The table gives density and volume per atom for 12 crystals that contain beryllium, calculated with PET-OMAD-S+D3(BJ) in UPET.

```
crystal              density (g/cm³)  volume per atom (Å³)
BeCl2 (fluorite)               2.646                16.717
ZnBeSe2 (Pmc2_1)               5.114                18.861
BeCl2 (CdI2 type)              2.668                16.578
Be2C (antifluorite)            2.557                 6.502
BeTe (zinc blende)             5.323                21.309
Be2GaN2Cl (P-6m2)              4.343                 9.636
ZnBeCdSe3 (P3m1)               5.435                21.575
BeS (zinc blende)              2.476                13.772
BeF2 (Ibam)                    2.345                11.095
Be2TeSe (P-4m2)                4.967                18.770
BeSe (zinc blende)             4.469                16.347
BeS (wurtzite)                 2.471                13.803
```

Crystals with a larger volume per atom mostly have a higher density as well. The tendency fails for BeS (wurtzite) and Be2GaN2Cl: volume per atom 13.803 Å³ against 9.636 Å³, density 2.471 g/cm³ against 4.343 g/cm³. The crystal with the larger volume per atom, BeS (wurtzite), has the lower density. BeCl2 (fluorite) and BeSe are also an exception: BeCl2 (fluorite) has the larger volume per atom (16.717 Å³ against 16.347 Å³), yet its density is lower (2.646 g/cm³ against 4.469 g/cm³). The density is obtained by dividing the mean atomic mass (u) by the volume per atom (Å³) and multiplying by 1.6605 to get g/cm³. For BeS (zinc blende) 13.772 Å³, BeSe 16.347 Å³, BeTe 21.309 Å³, which differ only in one element from the same group, the volume per atom rises steadily.